Table of net spin moments per atom for crystals of space group F-43m

For 15 crystals of space group F-43m, net spin moments per atom were computed at the LAK level with VASP 6.6.1, as listed below. Geometry relaxation was done separately, with PBE. The mean atomic mass is derived from the composition alone, not from the calculations.

| crystal | mean atomic mass (u) | net moment per atom (μB) |
|---|---|---|
| ZrNbFe4 | 68 | 1.30 |
| BaSrCrBiO6 | 58 | 0.11 |
| CaTaFePbO6 | 58 | 0.21 |
| SrNdTaZnO6 | 57 | 0.32 |
| SrEuHfSnO6 | 63 | 0.70 |
| TaFeGePbO6 | 61 | 0.50 |
| FeCoNi2 | 58 | 1.56 |
| BaSrCrBiSe6 | 96 | 0.31 |
| SrEuZrHfO6 | 61 | 0.70 |
| EuHfTiPbO6 | 68 | 0.70 |
| CaEuHfTiO6 | 51 | 0.70 |
| CdFe5O8 | 37 | 1.00 |
| BaEuHfTiO6 | 61 | 0.70 |
| SrCaNbFeO6 | 37 | 0.50 |
| BaCaNbFeO6 | 42 | 0.50 |

FeCoNi2 has the largest net spin moment per atom in the table, 1.56 μB, and BaSrCrBiO6 the smallest, 0.11 μB. The net spin moment per atom and the mean atomic mass do not follow each other in any clear way here. 12 entries contain oxygen. Their net spin moment per atom averages 0.55 μB, compared with 1.06 μB for the others.